We calculated the volumes per atom of 9 crystals that contain molybdenum with r2SCAN, using VASP, and collect the values below. The mean atomic mass listed here is derived from the formula rather than calculated.

```
crystal    structure  mean atomic mass (u)  volume per atom (Å³)
MgMoN2         P-6m2                    37                 9.999
TiVMoN3         Imm2                    39                 9.463
Ba2MnMoO6      Fm-3m                    52                13.716
Zr3MoN4        P-6m2                    53                11.512
Mo2AlN      P6_3/mmc                    58                12.746
TiMo2      CdI2 type                    80                15.785
W3MoN4          P3m1                    88                11.752
Ta2NbMoC2       P3m1                    96                13.554
TaNbWMo3        Cmm2                   124                16.410
```

The volume per atom is largest for TaNbWMo3 at 16.410 Å³ and smallest for TiVMoN3 at 9.463 Å³. In most pairs of crystals, the one with the larger volume per atom also has the higher mean atomic mass. An exception appears between Ba2MnMoO6 (volume per atom 13.716 Å³, mean atomic mass 52 u) and W3MoN4 (volume per atom 11.752 Å³, mean atomic mass 88 u). The volume per atom is larger for Ba2MnMoO6, but its mean atomic mass is lower. The 5 crystals that contain nitrogen have a mean volume per atom of 11.094 Å³, the others one of 14.866 Å³.